Using SIESTA 5.4.2, the minimum direct gaps of 16 crystals of four elements were calculated with PBEsol. The results are tabulated below. Before these calculations, the structures were relaxed with PBE. No calculation is involved in the mean atomic mass, which is fixed by the formula.

| crystal | structure | minimum direct gap (eV) | mean atomic mass (u) |
|---|---|---|---|
| CsTlICl | P4mm | 2.7 | 124.9 |
| Cs2LiSbBr6 | Amm2 | 0.4 | 87.4 |
| Ba2TaBiO6 | Amm2 | 1.1 | 76.1 |
| ScTaPb2O6 | Amm2 | 2.8 | 73.6 |
| Sr2HfSnO6 | I4/m | 3.7 | 56.8 |
| Ba2ZnMoO6 | Fm-3m | 2.2 | 53.2 |
| Y3BePS4 | P-43m | 1.7 | 48.3 |
| LaYNb2O8 | C2 | 3.7 | 45.1 |
| BaSrTi2O6 | Fm-3m | 1.7 | 41.7 |
| Li2TaNbO6 | R-3 | 2.8 | 38.4 |
| Mg2ZnCdO4 | Cm | 1.1 | 36.3 |
| Sc2AlGa3N6 | Cm | 1.9 | 34.2 |
| ScAl2InN4 | R3m | 2.4 | 33.7 |
| ZnAl4CdO8 | F-43m | 3.1 | 29.6 |
| Al3Ga2CuO8 | P1 | 0.6 | 29.4 |
| YScSi2O7 | C2 | 4.8 | 27.5 |

The minimum direct gap and the mean atomic mass do not appear to be related in any clear way here. At the top of the range in minimum direct gap stands YScSi2O7 with 4.8 eV. At the bottom stands Cs2LiSbBr6 with 0.4 eV. Some of these crystals exist only on paper, and whether all of them can be made is not shown by calculations of this kind.